This table holds mean nearest-neighbour distance and density of states near the Fermi level for 9 films that contain magnesium, each obtained from r2SCAN calculations run in VASP.

```
crystal            crystal structure    film  mean nearest-neighbour distance (Å)  DOS within 0.2 eV of the Fermi level (states/eV per atom)
BaMg2(10-10)                P6_3/mmc  17.0 Å                                3.339                                                       0.86
MgZr(11-20)                     R-3m   9.1 Å                                2.958                                                       0.85
Mg4Ni3(001)                     C2/m   5.3 Å                                2.434                                                       0.75
MgGaNi2(110)                 Heusler   6.2 Å                                2.458                                                       0.56
Mg2Cu2SnSb(100)               Pmn2_1   6.5 Å                                2.607                                                       0.48
LiMgPdSn(110)                  F-43m   6.8 Å                                2.711                                                       0.38
MgAg3(111)                Cu3Au type   4.7 Å                                2.868                                                       0.33
MgAl2AgAu2(10-10)              P-3m1  11.6 Å                                2.639                                                       0.28
MgZn2(10-10)                P6_3/mmc   4.5 Å                                2.673                                                       0.28
```

The density of states near the Fermi level and the mean nearest-neighbour distance do not follow each other in any clear way here.